# Calculated lattice parameter b, lattice parameter a and density of crystals of space group F222

For 6 crystals of space group F222, I calculated the lattice parameter b, lattice parameter a and density with AM05 in SIESTA. The results are in the table below.

| crystal | b (Å) | a (Å) | density (g/cm³) |
|---|---|---|---|
| TiVSi2Ge2 | 8.2155 | 4.77 | 5.948 |
| TiTaSi2Ge2 | 8.3775 | 4.86 | 8.040 |
| TiNbSi2Ge2 | 8.3928 | 4.87 | 6.368 |
| Cd2NiAuPb2 | 9.7133 | 5.36 | 11.681 |
| Cd2AuPtPb2 | 9.7144 | 5.53 | 12.803 |
| Cd2AgAuPb2 | 9.8661 | 5.56 | 11.281 |

Sorted by lattice parameter a, the crystals stand in exactly the same order as sorted by lattice parameter b, without exception.

Calculations of this kind do not show whether all of these crystals can actually be made, and some of them exist only on paper.